## Crystals of the CsCl type: densities

The table covers 11 crystals of the CsCl type. Its columns give the densities, computed with r2SCAN in VASP 6.6.1. The mean atomic mass is not a calculated result. It follows directly from the formula.

```
crystal  mean atomic mass (u)  density (g/cm³)
YIr                     140.6             11.7
BeCo                     34.0              6.6
LuZn                    120.2              9.6
ErZn                    116.3              8.9
VMn                      52.9              7.6
LuHg                    187.8             13.1
LuCd                    143.7              9.8
TaAg                    144.4             13.6
ErCd                    139.8              9.1
LaTl                    171.6              9.1
CuAg                     85.7              9.9
```

Of all the crystals here, TaAg has the highest density: 13.6 g/cm³. At the other end sits BeCo, with 6.6 g/cm³. Crystals with a higher mean atomic mass tend to have a higher density as well. The rule is not strict.

Compare LaTl and CuAg. LaTl has the higher mean atomic mass, 171.6 u against 85.7 u. But its density, 9.1 g/cm³, is lower than the 9.9 g/cm³ of CuAg. Why is LaTl less dense than CuAg, despite heavier atoms? Each atom takes up 31.39 Å³, against 14.40 Å³. The extra room outweighs the extra mass. Density is mass per atom divided by volume per atom. Compare LuCd and TaAg. The mean atomic mass is nearly equal, 143.7 u against 144.4 u, but the density is not: 9.8 g/cm³ for LuCd, 13.6 g/cm³ for TaAg. Going down a group gives a clean trend here: LuZn 9.6 g/cm³, LuCd 9.8 g/cm³, LuHg 13.1 g/cm³. The density increases each time.